**A table of point defects in crystals that contain platinum with their maximum atomic spin moment, distance to the site's neighbours and change in volume per atom**

We consider 13 point defects in crystals that contain platinum. Their maximum atomic spin moment, distance to the site's neighbours and change in volume per atom, given in the table, are results of PBE calculations carried out in VASP.

\begin{tabular}{lrrrrr}
\hline
crystal & crystal structure & defect & max. spin moment of an atom (μB) & mean distance to neighbours (Å) & change in volume (\%) \\
\hline
Pt & fcc & Co-doped, cell of 27 atoms & 2.16 & 2.759 & -0.82 \\
PdPt & P4/mmm & 12.5\% Fe, −0.75\% biaxial strain in the (001) plane & 3.29 & 2.755 & -0.60 \\
Cs4PdPtC4 & P-3m1 & Co-doped, cell of 40 atoms & 1.11 & 1.920 & -0.41 \\
Fe2Pd3Pt3 & P4mm & 12.5\% Cu & 3.27 & 2.770 & -0.20 \\
Ni3Pt & Cu3Au type & Pd-doped, cell of 32 atoms & 0.70 & 2.585 & -0.10 \\
Fe2NiPt & Cmmm & 25\% Co & 2.73 & 2.616 & -0.04 \\
Co3Ni2Pt2 & I4/mmm & 10\% Ag & 1.80 & 2.691 & 0.32 \\
Co2Ni9Pt & P4/mmm & 5.56\% Cu & 1.80 & 2.510 & 0.41 \\
Fe3Ni4Pd4Pt & Pm & 12.5\% Ag & 3.16 & 2.732 & 0.71 \\
FePt2MoSn2 & R3m & Au-doped, cell of 24 atoms & 3.22 & 2.733 & 0.81 \\
Fe3Ni4Pd2Pt3 & Pmm2 & 25\% Mn & 3.54 & 2.703 & 1.74 \\
CaPtB2O6 & R-3 & 25\% Si & 0.51 & 1.626 & 3.62 \\
Ni7Pt & Fm-3m & 14.3\% Au & 0.61 & 2.599 & 7.01 \\
\hline
\end{tabular}

Of the crystals in the table, Fe2Pd3Pt3 with 12.5% Cu has the largest distance to the site's neighbours, at 2.770 Å, and CaPtB2O6 with 25% Si the smallest, at 1.626 Å. A general tendency may be observed here: the larger the distance to the site's neighbours, the larger, as a rule, the maximum atomic spin moment. The tendency does not hold in every case. Compare Co-doped Pt and Fe3Ni4Pd2Pt3 with 25% Mn: the former has the larger distance to the site's neighbours (2.759 Å against 2.703 Å), but its maximum atomic spin moment is smaller (2.16 μB against 3.54 μB). Consider, too, Ni7Pt with 14.3% Au and Co-doped Cs4PdPtC4. Here Ni7Pt with 14.3% Au has the larger distance to the site's neighbours, 2.599 Å against 1.920 Å, while its maximum atomic spin moment of 0.61 μB is smaller than that of Co-doped Cs4PdPtC4 (1.11 μB). For Pd-doped Ni3Pt and Fe2NiPt with 25% Co, the distances to the site's neighbours are nearly equal (2.585 Å, 2.616 Å), whereas the maximum atomic spin moments, 0.70 μB and 2.73 μB, differ markedly.